This table covers 12 single layers. It shows mean nearest-neighbour distance and in-plane Young's modulus. Each value is a PBE result from GPAW 26.7.0.

```
crystal	mean nearest-neighbour distance (Å)	in-plane Young's modulus (N/m)
Ti2BrN2Cl	2.25	116
HfS2	2.56	78
ScAsTeSe2	2.70	75
SnSb2Te4	3.07	74
Y2Se3	2.81	69
GaSe	2.48	66
ZrTeSe	2.76	53
CrSe2	2.49	50
ZnS	2.25	44
Sn2SeS	2.68	26
ScCl3	2.50	19
HgSnTeSe	2.72	10
```

In this table, mean nearest-neighbour distance and in-plane Young's modulus show no clear relation. A similar mean nearest-neighbour distance does not mean a similar in-plane Young's modulus. GaSe and ScCl3 show this: 2.48 Å and 2.50 Å, but 66 N/m and 19 N/m.